Below are the mean nearest-neighbour distance, formation energy and density of states near the Fermi level of 18 crystals that contain ruthenium. None of these numbers comes from experiment. They were all calculated in VASP 6.6.1 at the PBEsol level.

| crystal | structure | mean nearest-neighbour distance (Å) | formation energy (eV/atom) | DOS within 0.2 eV of the Fermi level (states/eV per atom) |
|---|---|---|---|---|
| CoRu | Cmmm | 2.5077 | 0.4222 | 1.6 |
| AgRu | NiAs type | 2.7051 | 0.5793 | 1.5 |
| GaCo4Ru3 | P4/mmm | 2.5236 | 0.0615 | 1.4 |
| NbAgRu2 | Heusler | 2.6953 | 0.1998 | 1.2 |
| TaRu | R-3m | 2.7237 | 0.0147 | 1.2 |
| AgRu2W | Heusler | 2.6704 | 0.3610 | 0.9 |
| NiCu2Ru2 | Immm | 2.4721 | 0.1345 | 0.7 |
| IrRuSiGe | P2_1 | 2.4081 | −0.4257 | 0.7 |
| Ag3Ru7 | P-6m2 | 2.6342 | 0.1006 | 0.7 |
| NbRuN2 | I4_1/amd | 2.1370 | −0.3269 | 0.6 |
| PtRuO4 | Cmmm | 1.9533 | −0.8744 | 0.6 |
| TiTaCuRu | P4mm | 2.6266 | −0.2455 | 0.6 |
| RuSi | WC type | 2.4579 | −0.5476 | 0.6 |
| RuSbO3 | R3c | 2.0759 | −1.0086 | 0.5 |
| Al3Cu2Ru | Fmm2 | 2.4181 | −0.1899 | 0.4 |
| HfNiRu2Si4 | Pm | 2.3523 | −0.5217 | 0.3 |
| ZrRuB | P-62m | 2.4039 | −0.7241 | 0.3 |
| PtRuSiGe | Pm | 2.4439 | −0.5652 | 0.1 |

Start with the extremes. CoRu has the highest density of states near the Fermi level in the table, at 1.6 states/eV per atom. PtRuSiGe has the lowest, at 0.1 states/eV per atom. There is a trend here. As the density of states near the Fermi level goes up, the formation energy tends to go up too. Expect some exceptions. Not every pair follows the trend. For PtRuO4 the density of states near the Fermi level is 0.6 states/eV per atom and the formation energy is −0.8744 eV/atom. For HfNiRu2Si4 they are 0.3 states/eV per atom and −0.5217 eV/atom. So PtRuO4 has the higher density of states near the Fermi level, but its formation energy is lower. Now group the crystals. Take the 4 that contain silicon. Their density of states near the Fermi level averages 0.4 states/eV per atom. For the rest, the average is 0.9 states/eV per atom.